# Mean nearest-neighbour distance, elastic constant C44, elastic constant C12 and Poisson's ratio calculated for crystals of space group P3m1

Here we turn to 7 crystals of space group P3m1, whose mean nearest-neighbour distance, elastic constant C44, elastic constant C12 and Poisson's ratio were calculated with MACE-MPA-0. All calculations were made in MACE, and the table below sets out the results.

```
crystal     mean nearest-neighbour distance (Å)  C44 (GPa)  C12 (GPa)  Poisson's ratio
Be3HgSeS3                                  2.19         32      43.12            0.289
Ge11Sn                                     2.49         32      44.68            0.276
MgZn3Cd2O6                                 2.03         23      83.04            0.376
YAlAsN                                     2.14          8      85.72            0.402
Zn3CuO4                                    1.99         26     116.60            0.388
CdCu7O8                                    1.98         13     123.24            0.442
ZrWN                                       2.16         22     129.34            0.398
```

As a broad tendency, the crystals with the higher Poisson's ratio are those with the smaller mean nearest-neighbour distance, but the tendency admits exceptions. Compare YAlAsN with Zn3CuO4. The Poisson's ratio is 0.402 for YAlAsN and 0.388 for Zn3CuO4, so that of YAlAsN is higher. Even so, the mean nearest-neighbour distance of YAlAsN, 2.14 Å, is larger than that of Zn3CuO4, 1.99 Å. The largest mean nearest-neighbour distance in the table belongs to Ge11Sn (2.49 Å), the smallest to CdCu7O8 (1.98 Å).